**Table of elastic constant C44, density, transverse speed of sound and shear modulus for crystals of space group R-3m**

The table lists the elastic constant C44, density, transverse speed of sound and shear modulus of 11 crystals of space group R-3m, calculated with PET-MAD-S 1.6 in UPET.

| crystal | C44 (GPa) | density (g/cm³) | transverse speed of sound (km/s) | shear modulus (GPa) |
|---|---|---|---|---|
| Hf8C5 | 102.82 | 12.5 | 3.1 | 119 |
| ZrHf4N5 | 177.30 | 12.4 | 3.2 | 131 |
| Nb3Mo2N5 | 126.23 | 8.5 | 2.2 | 43 |
| Zr4HfN5 | 167.71 | 8.4 | 3.9 | 131 |
| ZnGeN2 | 59.51 | 7.3 | 3.8 | 102 |
| Cd2AsI | 11.71 | 6.6 | 1.5 | 15 |
| Sc3GaN4 | 113.34 | 5.0 | 5.1 | 131 |
| CuScO2 | 23.48 | 4.6 | 3.3 | 51 |
| Li4AgBr5 | 17.28 | 4.2 | 2.0 | 17 |
| ScGaP2 | 17.09 | 4.1 | 2.6 | 27 |
| Sr2PBr | 20.08 | 3.7 | 2.3 | 20 |

As a rule, though not always, a higher density comes with a higher elastic constant C44. Compare Hf8C5 and Zr4HfN5: the density is higher for Hf8C5 (12.5 g/cm³ as opposed to 8.4 g/cm³), yet the elastic constant C44 of Hf8C5 is lower, at 102.82 GPa against 167.71 GPa. Crystals that contain hafnium, of which there are 3, have a mean density of 11.1 g/cm³. The rest average 5.5 g/cm³.